Point defects in crystals that contain copper: change in volume per atom and distance to the site's neighbours

The table covers 14 point defects in crystals that contain copper. Its columns give the change in volume per atom and distance to the site's neighbours, as calculated with PBEsol in VASP.

| crystal | crystal structure | defect | change in volume (%) | mean distance to neighbours (Å) |
|---|---|---|---|---|
| La2Al7Cu | P4mm | 25% Ba | 2.05 | 3.456 |
| YZnCuP2 | P3m1 | Sr-doped, cell of 30 atoms | 1.52 | 3.099 |
| CuAuSn2 | P-3m1 | 16.7% Hg | 1.55 | 2.857 |
| Al3Cu4Ag3 | P3m1 | 25% Pt | 1.99 | 2.776 |
| Cu3Sn | P6_3/mmc | 25% Pb | 1.93 | 2.773 |
| CsCu4S3 | P4/mmm | 16.7% Cl | 4.64 | 2.695 |
| CuSbS2 | Pnma | In-doped, cell of 32 atoms | 1.93 | 2.472 |
| ScCuTeS | Pmm2 | Ti-doped, cell of 32 atoms | -0.91 | 2.332 |
| CuCl | zinc blende | S-doped, cell of 32 atoms | -0.04 | 2.147 |
| AlInCu2O4 | P-3m1 | Ge-doped, cell of 32 atoms | 2.58 | 2.091 |
| NiCuO4 | Imma | Sn-doped, cell of 24 atoms | 5.04 | 2.086 |
| CuSnO2 | P4/nmm | 25% Li | 2.90 | 2.013 |
| Sr2CuTeO6 | I4/m | 16.7% N | 1.40 | 1.840 |
| Cu2O | Pn-3m | 25% N | -0.95 | 1.800 |

These crystals show no clear trend in the change in volume per atom with the distance to the site's neighbours. The distance to the site's neighbours ranges from 1.800 Å for Cu2O with 25% N to 3.456 Å for La2Al7Cu with 25% Ba.

Ge-doped AlInCu2O4 and Sn-doped NiCuO4 show how the change in volume per atom can differ at a similar distance to the site's neighbours. The distance to the site's neighbours is 2.091 Å and 2.086 Å. The change in volume per atom is 2.58 % and 5.04 %. The table holds 5 crystals that contain oxygen. The mean distance to the site's neighbours is 1.966 Å for these and 2.734 Å for the rest.